**Point defects in crystals that contain germanium compared by distance to the site's neighbours and change in volume per atom**

For 12 point defects in crystals that contain germanium, distance to the site's neighbours and change in volume per atom were calculated with PET-OMAD-S in UPET 0.3.1 and are tabulated below.

| crystal | crystal structure | defect | mean distance to neighbours (Å) | change in volume (%) |
|---|---|---|---|---|
| GePb2C | R3m | N-doped, cell of 28 atoms | 2.413 | 0.8 |
| Zr5Ge3 | P6_3/mcm | Ta-doped, cell of 32 atoms | 3.189 | -0.9 |
| WSiGe | I4mm | 11.1% V | 2.630 | -0.6 |
| HfGe2 | Cmcm | 5% Bi | 2.874 | 2.5 |
| W2Si3Ge | Amm2 | 16.7% Bi | 2.751 | 2.3 |
| SiGe5 | R3 | In-doped, cell of 24 atoms | 2.581 | 2.5 |
| Si7Ge4Sn | Cm | 14.3% P | 2.361 | -0.6 |
| Si4Ge9Sn3 | P3m1 | 25% B | 2.291 | -5.0 |
| Si2GeC | R3m | 12.5% Al, +0.5% biaxial strain in the (0001) plane | 2.137 | 1.0 |
| SiGe4SnN8 | Pm | 12.5% S | 2.322 | 8.2 |
| TiRuGe | P4/nmm | Zn-doped, cell of 24 atoms | 2.673 | 0.1 |
| Ti2Si3Ge | P2/c | 25% Nb | 2.855 | 1.1 |

Change in volume per atom and distance to the site's neighbours show no clear relation in this table. Extremes of change in volume per atom: SiGe4SnN8 with 12.5% S at 8.2 % and Si4Ge9Sn3 with 25% B at -5.0 %.